Computed density and elastic constant C12 of crystals that contain silicon

The table below collects the density and elastic constant C12 of 13 crystals that contain silicon, all of which were calculated at the SevenNet-l3i5 level with SevenNet.

```
crystal,structure,density (g/cm³),C12 (GPa)
SiGeSn2,P-4m2,5.01,35.5
Ni3PdPt2Si6,P4mm,8.88,205.6
BaSc4Si3,P4/mmm,3.44,49.0
Zr2V2SiGe,P4mm,6.35,151.0
Co2NiPtSi8,R3m,6.05,130.6
SiSnC2,P6_3mc,5.36,113.3
TiCo2RuSi8,P4/mmm,4.74,92.0
MgCo6Si6,P6/mmm,5.83,112.9
HfSi7C8,P3m1,4.38,124.0
SiGe2Pb,P-4m2,5.84,46.7
Si5SnPbC5,P3m1,5.30,95.2
Co2Si,antifluorite,6.70,141.4
PdPtSi,P6_3/mmc,12.48,299.4
```

In most of these crystals a higher elastic constant C12 is matched by a higher density, although this holds as a tendency rather than a rule. A counterexample is provided by HfSi7C8, whose elastic constant C12 is higher than that of SiGe2Pb (124.0 GPa against 46.7 GPa) while its density is lower (4.38 g/cm³ against 5.84 g/cm³). The highest density in the set belongs to PdPtSi (12.48 g/cm³), and the lowest to BaSc4Si3 (3.44 g/cm³). A mean density of 9.14 g/cm³ is found for the 3 crystals that contain platinum, whereas the others reach an average of 5.29 g/cm³.